# Point defects in crystals that contain aluminium and their density of states near the Fermi level, distance to the site's neighbours and change in volume per atom

Below are 11 point defects in crystals that contain aluminium. We calculated their density of states near the Fermi level, distance to the site's neighbours and change in volume per atom with SCAN, using VASP.

```
crystal   crystal structure                      defect  DOS within 0.4 eV of the Fermi level (states/eV per atom)  mean distance to neighbours (Å)  change in volume (%)
Nb3Al                 Pm-3n                      25% Mg                                                        1.2                            2.968                 1.287
Ta2Al5Ag             P4/mmm  Hg-doped, cell of 32 atoms                                                        0.5                            2.889                 0.967
NbAl                   Cmmm                    16.7% Zn                                                        0.5                            2.856                −0.839
AlNi              CsCl type                    12.5% Ga                                                        0.4                            2.478                 0.099
TiAlCu2             Heusler                       25% V                                                        0.4                            2.595                −0.244
MnAl6                  Cmcm  Ti-doped, cell of 28 atoms                                                        0.4                            2.643                 3.631
Al2Cu                I4/mcm                      25% Pt                                                        0.3                            2.550                 2.402
Ti5Al2C3               R-3m                    6.67% Nb                                                        0.3                            2.225                 0.734
Al3Cu5                 C2/m  Zn-doped, cell of 24 atoms                                                        0.3                            2.629                 0.635
Ta5Al2C3               R-3m                    16.7% Ge                                                        0.3                            2.934                −0.426
Li3Al2                 R-3m  Pb-doped, cell of 35 atoms                                                        0.2                            3.013                 1.803
```

Distance to the site's neighbours and density of states near the Fermi level seem unrelated in this set of crystals. Neither follows the other in a clear way.